### Crystals that contain lithium: calculated formation energy, density and band gap

Below are formation energy, density and band gap of 11 crystals that contain lithium. They come from optB88-vdW calculations run in CP2K 2026.2. These results do not tell us whether every crystal here can be made. Some of them exist only on paper.

| crystal | formation energy (eV/atom) | density (g/cm³) | band gap (eV) |
|---|---|---|---|
| LiIn (Fd-3m) | -0.27 | 4.878 | 0.0 |
| NaLiTaNbS6 (R3) | -1.16 | 3.966 | 0.9 |
| LiIn (CsCl type) | -0.30 | 5.071 | 0.0 |
| Li2BrCl (P3m1) | -1.96 | 2.362 | 5.0 |
| LiAu2 (CdI2 type) | -0.35 | 13.459 | 0.0 |
| Li2CuAs (P6_3/mmc) | -0.53 | 4.130 | 0.0 |
| LiCuH2 (P4/mmm) | -0.12 | 4.012 | 0.0 |
| LiInSe2 (P-4m2) | -0.90 | 4.356 | 1.1 |
| Li2GeS3 (Cc) | -1.07 | 2.463 | 2.2 |
| Li2Al2SeS3 (C2) | -1.46 | 2.442 | 3.5 |
| KLiSn4I10 (I422) | -1.05 | 4.787 | 1.5 |

For the density, Li2BrCl marks the low end of the table and LiAu2 the high end. Crystals with a higher density mostly have a smaller band gap. KLiSn4I10 and LiCuH2 go against the tendency. The density is higher for KLiSn4I10, at 4.787 g/cm³ against 4.012 g/cm³. Its band gap is still larger, at 1.5 eV against 0.0 eV.